**Crystals that contain lead compared by volume per atom, formation energy and density**

Below are PBEsol values of volume per atom, formation energy and density for 15 crystals that contain lead, obtained with VASP. Unlike the other columns, the mean atomic mass is fixed by the formula alone. Calculations of this kind cannot confirm that every crystal here can be made. Some exist only on paper.

```
crystal       structure  volume per atom (Å³)  formation energy (eV/atom)  density (g/cm³)  mean atomic mass (u)
SnPb3Se4           Pmm2                27.886                       -0.51            7.862                 132.0
Sn2Pb3Se3S2          Cm                26.536                       -0.50            7.259                 116.0
FePb2BiO6        P4/mmm                13.615                       -1.07            9.455                  77.5
La2Zn6SiPb3       P-6m2                21.959                       -0.04            8.317                 110.0
Pb5Te3S2         I4/mmm                30.526                       -0.39            8.067                 148.3
MgPb               C2/m                25.410                       -0.08            7.564                 115.8
Nb2SnPb3O9         P4mm                14.388                       -1.89            8.233                  71.3
Cd5PbTeSe3S2         Cm                29.453                       -0.47            5.628                  99.8
CrPb2            P6_422                24.546                        0.59           10.517                 155.5
Si14GePb          P-42m                21.123                        0.09            3.307                  42.1
Pb7Te6Se           C2/m                32.668                       -0.39            8.332                 163.9
HfTi2Pb3S9         Cmmm                22.326                       -0.88            5.873                  79.0
Ti3Pb          P6_3/mmc                17.891                       -0.12            8.140                  87.7
Pb6Te3Se2S         Pmm2                30.510                       -0.43            8.236                 151.3
SnPb2TeS2          Immm                27.421                       -0.42            7.316                 120.8
```

Crystals with a higher mean atomic mass mostly have a larger volume per atom as well. One departure: CrPb2 exceeds Cd5PbTeSe3S2 in mean atomic mass (155.5 u against 99.8 u), while its volume per atom of 24.546 Å³ is smaller than the 29.453 Å³ of Cd5PbTeSe3S2. FePb2BiO6 and HfTi2Pb3S9 have nearly the same mean atomic mass (77.5 u and 79.0 u) but clearly different volumes per atom (13.615 Å³ and 22.326 Å³). Extremes of volume per atom: Pb7Te6Se at 32.668 Å³ and FePb2BiO6 at 13.615 Å³. Averaged over the 5 crystals that contain tellurium, the volume per atom is 30.116 Å³. The remaining crystals average 21.568 Å³.